Distance to the site's neighbours, substitution energy and change in volume per atom of iron-doped crystals that contain sulfur

The table lists the distance to the site's neighbours, substitution energy and change in volume per atom of 9 iron-doped crystals that contain sulfur, calculated with PET-OMat-S in UPET.

| crystal | crystal structure | defect | mean distance to neighbours (Å) | substitution energy (eV) | change in volume (%) |
|---|---|---|---|---|---|
| In2S3 | R-3c | Fe-doped, cell of 40 atoms | 2.539 | 1.386 | -1.198 |
| MnS | R-3m | Fe-doped, cell of 28 atoms | 2.467 | 0.717 | -0.318 |
| CoSbS | Pmn2_1 | Fe-doped, cell of 24 atoms | 2.393 | 0.241 | -0.336 |
| MnZnS2 | P3m1 | Fe-doped, cell of 36 atoms | 2.343 | 0.909 | -0.684 |
| Co9S8 | Fm-3m | Fe-doped, cell of 34 atoms | 2.303 | 0.048 | 0.005 |
| AgGaS2 | I-42d | Fe-doped, cell of 32 atoms | 2.289 | 1.242 | -0.475 |
| Cu2SiS3 | Cc | Fe-doped, cell of 36 atoms | 2.263 | 0.612 | 0.471 |
| Co2NiS4 | spinel | Fe-doped, cell of 28 atoms | 2.141 | 0.360 | 0.187 |
| CoNi2S4 | I4_1/amd | Fe-doped, cell of 28 atoms | 2.106 | 0.028 | -0.080 |

As a rule, a higher substitution energy goes with a smaller change in volume per atom in this table. Fe-doped Cu2SiS3 runs against this: its substitution energy is higher than that of Fe-doped CoNi2S4 (0.612 eV against 0.028 eV), but its change in volume per atom is larger (0.471 % against -0.080 %). The highest substitution energy belongs to Fe-doped In2S3, the lowest to Fe-doped CoNi2S4.

Only neutral defects are considered, and atoms are exchanged with the pure elements in computing their energies.